## A table of minimum direct gaps for crystals that contain hafnium

The following table gives calculated values for the minimum direct gaps of 12 crystals that contain hafnium. The calculations were carried out in Quantum ESPRESSO with PBE. These calculations start from crystal structures that had been relaxed with PBEsol. The mean atomic mass is included for comparison. It is fixed by the formula and is not a computed result.

```
crystal       structure  minimum direct gap (eV)  mean atomic mass (u)
HfSnPb2O6          P4mm                      2.7                  80.8
Hf2CO6             C222                      4.6                  51.7
HfC         zinc blende                      0.3                  95.3
LiHf2GaO6          Pmm2                      2.0                  53.0
HfTi3O8            C222                      2.3                  37.5
HfSnPb2O6           R3m                      3.0                  80.8
Mg2ZrHfO6          I4/m                      2.1                  41.4
Hf3SnO8            Fmm2                      3.9                  65.2
Hf3SnO8            Amm2                      3.1                  65.2
Zr3HfO8            Pmm2                      4.3                  48.3
HfSnO4           P4/mmm                      0.9                  60.2
BaSrHfTiO6          I-4                      2.7                  54.7
```

In this table, minimum direct gap and mean atomic mass show no clear relation to each other. The minimum direct gap ranges from 0.3 eV for HfC to 4.6 eV for Hf2CO6.